## The gap between filled and empty levels and maximum atomic spin moment of point defects in crystals that contain iodine as calculated

Listed here are the gap between filled and empty levels and maximum atomic spin moment of 11 point defects in crystals that contain iodine, each value calculated with HSE06 in VASP. The structures used here were relaxed beforehand with PBE.

```
crystal,crystal structure,defect,gap between filled and empty levels (eV),max. spin moment of an atom (μB)
Sr2H3I,P-3m1,"H vacancy (12-fold site), cell of 23 atoms",0.41,0.026
TlI,I4/mmm,"Cd-doped, +1% biaxial strain in the (001) plane, cell of 32 atoms",0.54,0.353
Rb2PtI6,Fm-3m,"O interstitial, cell of 37 atoms",0.31,1.324
RbI,rock salt,"Cu interstitial, cell of 33 atoms",0.85,0.242
AgI,I-4m2,"S-doped, +3% biaxial strain in the (001) plane, cell of 32 atoms",0.26,0.238
K4I3Cl,Pm-3m,"K vacancy (next to 2 Cl and 4 I), cell of 31 atoms",0.12,0.106
CuAg3I4,P-43m,"H interstitial, cell of 33 atoms",0.71,0.107
Na3LiI4,P-43m,"Cu interstitial, cell of 33 atoms",0.65,0.207
LiI,wurtzite,"I vacancy, −1.2% biaxial strain in the (0001) plane, cell of 35 atoms",1.13,0.023
LiIO3,P6_3,"Li-on-I antisite, cell of 30 atoms",0.00,0.218
CsI,CsCl type,"I vacancy, cell of 31 atoms",0.34,0.006
```

Knowing the gap between filled and empty levels of a crystal in this table tells little about its maximum atomic spin moment. No crystal here has a maximum atomic spin moment above that of the O interstitial in Rb2PtI6 (1.324 μB) or below that of the I vacancy in CsI (0.006 μB).